This file holds band gaps for 8 crystals that contain oxygen. The values come from LDA calculations run in FLEUR. The crystal structures were relaxed with rev-vdW-DF2 before these calculations. The mean atomic mass is not a calculated result. It follows from the formula.

| crystal | band gap (eV) | mean atomic mass (u) |
|---|---|---|
| PbO (Pbcm) | 1.924 | 112 |
| SnO (Cmc2_1) | 1.266 | 67 |
| PtSO (P3m1) | 0.564 | 81 |
| In2Ge2O5 (P-3m1) | 0.256 | 51 |
| CdO (rock salt) | 0.000 | 64 |
| ZnSnO3 (R3m) | 0.000 | 46 |
| ZnCuO2 (P4mm) | 0.000 | 40 |
| Ge2Sb2O5 (P-3m1) | 0.000 | 52 |

Sorting by mean atomic mass roughly sorts by band gap too. Crystals with a higher mean atomic mass mostly have a larger band gap. CdO is an exception. Its mean atomic mass is higher than that of In2Ge2O5 (64 u against 51 u). Yet its band gap is smaller: 0.000 eV against 0.256 eV.